Band gap, mean nearest-neighbour distance and work function for a set of films that contain magnesium

Calculated with WC in SIESTA, the band gap, mean nearest-neighbour distance and work function of 8 films that contain magnesium are collected in the table below.

```
crystal           crystal structure                     film  band gap (eV)  mean nearest-neighbour distance (Å)  work function (eV)
MgZn2N2(11-20)                P-3m1                    5.0 Å            0.0                               2.0548               4.512
Mg3Ni2O5(001)                     –  10 Å, Ni at the surface            0.0                               2.0731               4.544
CaMg2Cd3Au6(110)                  –   7 Å, Mg at the surface            0.0                               2.8695               4.266
Mg6CdPd(0001)                     –  10 Å, Pd at the surface            0.0                               2.8984               3.493
Mg6CdAu(0001)                     –  10 Å, Au at the surface            0.0                               2.9545               3.540
Mg6CdPb(0001)                     –  10 Å, Pb at the surface            0.0                               3.0880               3.406
Mg3Cd(0001)                       –  10 Å, Cd at the surface            0.0                               3.0968               3.516
MgPb(100)                         –  11 Å, Mg at the surface            0.0                               3.1580               3.474
```

At the top of the mean nearest-neighbour distance range sits MgPb(100) with 3.1580 Å. At the bottom is MgZn2N2(11-20) with 2.0548 Å. As a general tendency, a larger mean nearest-neighbour distance goes with a smaller work function in this table. Against the tendency, Mg3Ni2O5(001) shows a larger mean nearest-neighbour distance than MgZn2N2(11-20) (2.0731 Å vs. 2.0548 Å), while its work function is larger (4.544 eV vs. 4.512 eV).